### A table of maximum gap near the Fermi level and maximum atomic spin moment for potassium vacancies in crystals that contain chlorine

Here we look at 6 potassium vacancies in crystals that contain chlorine. For each one, the table gives the maximum gap near the Fermi level and maximum atomic spin moment, calculated with PBEsol using VASP.

```
crystal  crystal structure                                                              defect  max. gap near the Fermi level (eV)  max. spin moment of an atom (μB)
K2PtCl4             P4/mmm                                         K vacancy, cell of 27 atoms                                1.88                             0.147
K2PdCl4             P4/mmm                                         K vacancy, cell of 27 atoms                                1.56                             0.134
K4NaCl5               I4/m                                         K vacancy, cell of 29 atoms                                5.11                             0.126
K4ICl3               Pm-3m                  K vacancy (next to 4 Cl and 2 I), cell of 31 atoms                                3.24                             0.280
KClO3               P2_1/m                                         K vacancy, cell of 39 atoms                                5.42                             0.058
KCl                   Immm  K vacancy, −1% biaxial strain in the (110) plane, cell of 31 atoms                                5.21                             0.085
```

- The maximum gap near the Fermi level spans a range from 1.56 eV for the K vacancy in K2PdCl4 up to 5.42 eV for the K vacancy in KClO3. These are the smallest and largest values in the table.
- Comparing any two crystals in the table, the one with the larger maximum atomic spin moment will usually have the smaller maximum gap near the Fermi level. This is a general pattern rather than a rule without exceptions.
- We can see an exception when we compare the K vacancy in K4ICl3 with the K vacancy in K2PdCl4. The K vacancy in K4ICl3 has the larger maximum atomic spin moment (0.280 μB against 0.134 μB), and yet its maximum gap near the Fermi level of 3.24 eV is larger than the 1.56 eV of the K vacancy in K2PdCl4.